Calculated mean nearest-neighbour distance, maximum zone-centre phonon frequency without LO shift and band gap of crystals of four elements

Calculated values of the mean nearest-neighbour distance, maximum zone-centre phonon frequency without LO shift and band gap are presented for 12 crystals of four elements. The calculations were carried out with CP2K 2026.2 at the PBE+D3(BJ) level.

```
crystal             mean nearest-neighbour distance (Å)  max. phonon at Γ, no LO shift (cm⁻¹)  band gap (eV)
Cs2InAgI6 (Fm-3m)                                3.2101                                125.77            0.0
CdCu2SnSe4 (I-42m)                               2.4653                                220.47            0.0
CdHgTeS (P-4m2)                                  2.6474                                245.50            0.0
BaBiS2Br (I4mm)                                  2.9489                                258.05            0.0
Cd4TeSeS2 (Pm)                                   2.5894                                266.65            0.3
Cd3HgSe2S2 (Pmm2)                                2.5880                                268.98            0.3
ZnAlCuSb2 (Pmmm)                                 2.6623                                282.58            0.0
Zn4CdTe2S3 (R3m)                                 2.4108                                343.45            0.3
Al2InSbAs2 (Imm2)                                2.5223                                348.36            0.5
GaSbAsN (Pmm2)                                   2.2386                                432.68            0.0
Ga4SbPN2 (I-42m)                                 2.1723                                451.29            0.0
GaInSbN (Pmm2)                                   2.2281                                529.71            0.0
```

The largest mean nearest-neighbour distance in the table belongs to Cs2InAgI6 (3.2101 Å), and the smallest to Ga4SbPN2 (2.1723 Å). In broad terms, the maximum zone-centre phonon frequency without LO shift tends to be lower where the mean nearest-neighbour distance is larger. One exception is ZnAlCuSb2 relative to CdCu2SnSe4. The mean nearest-neighbour distance is 2.6623 Å for ZnAlCuSb2 and 2.4653 Å for CdCu2SnSe4, but the maximum zone-centre phonon frequency without LO shift of ZnAlCuSb2, 282.58 cm⁻¹, is higher than the 220.47 cm⁻¹ of CdCu2SnSe4.

It should be borne in mind that such calculations cannot show whether every crystal considered here can be made, and some are purely hypothetical.